## Minimum direct gap and electron affinity of films with (11-20) faces

Using PBE0@PBE in GPAW, we computed the minimum direct gap and electron affinity of 15 films with (11-20) faces. The table summarizes what came out. The structures used here were first relaxed with r2SCAN. The tabulated values were then calculated on those fixed structures.

```
crystal          crystal structure    film  minimum direct gap (eV)  electron affinity (eV)
K4HgP2(11-20)                 R-3m   8.4 Å                     1.59                     2.0
KBiS2(11-20)                  R-3m   6.1 Å                     2.04                     2.9
HfSiC2(11-20)                  R3m   6.6 Å                     2.36                     2.3
CaGaGeH(11-20)                P3m1   4.2 Å                     2.42                     2.8
Al2SbP(11-20)                  R3m   8.3 Å                     2.56                     3.6
Al2InBP4(11-20)               P3m1   3.8 Å                     2.69                     3.2
InAlSb2(11-20)                P3m1   4.5 Å                     2.73                     3.2
Al2GaAs3(11-20)               P3m1   8.0 Å                     2.80                     3.6
ZnCdTe2(11-20)                P3m1  13.3 Å                     2.86                     3.2
Cd2HgS3(11-20)                P3m1   8.3 Å                     2.86                     4.0
In2AsP(11-20)                 P3m1   4.2 Å                     3.25                     2.9
MgCdSeS(11-20)                P3m1  10.4 Å                     3.54                     3.3
KInS2(11-20)                  R-3m   7.9 Å                     4.19                     2.2
Mg3Se2S(11-20)                P3m1   6.2 Å                     4.42                     2.6
MgBeSe2(11-20)                P3m1  11.6 Å                     4.59                     2.2
```

Comparing the minimum direct gap column with the electron affinity column, we find no clear pattern between the two. The 3 crystals that contain cadmium have a mean electron affinity of 3.5 eV. The others average 2.8 eV. Of the crystals listed, Cd2HgS3(11-20) has the largest electron affinity (4.0 eV) and K4HgP2(11-20) has the smallest electron affinity (2.0 eV).